### A table of surface energy and mean nearest-neighbour distance for films that contain silicon

For each of 10 films that contain silicon, the table shows the surface energy and mean nearest-neighbour distance. These are calculated values (PET-OMAD-S, UPET 0.3.1).

```
crystal         crystal structure    film  surface energy (J/m²)  mean nearest-neighbour distance (Å)
Ta6SiC5(100)                 C2/m  14.6 Å                    3.5                                 2.17
Ti2SiC(100)                  Imm2   8.8 Å                    2.3                                 2.07
WMoSi2(10-10)               P-3m1  10.7 Å                    2.3                                 2.46
W3Si5Ge(100)                 Fmm2   6.8 Å                    2.2                                 2.55
SiO2(001)                P4_32_12   7.0 Å                    2.0                                 1.58
NiSi(001)                    Pnma   8.4 Å                    2.0                                 2.25
Pt2SiGe(001)               P2_1/c  11.0 Å                    1.5                                 2.41
Si5Pb(11-20)                 P3m1   8.0 Å                    1.0                                 2.38
Si2Ge2SnC(100)               Imm2   3.8 Å                    1.0                                 2.04
SrSi(001)                    Cmcm  16.2 Å                    0.7                                 2.80
```

There is no obvious link between the mean nearest-neighbour distance and the surface energy here. Compare Ti2SiC(100) and Si2Ge2SnC(100). Their mean nearest-neighbour distance is nearly equal, 2.07 Å and 2.04 Å, while their surface energy clearly differs, 2.3 J/m² and 1.0 J/m². Of all entries, Ta6SiC5(100) has the highest surface energy (3.5 J/m²) and SrSi(001) the lowest surface energy (0.7 J/m²).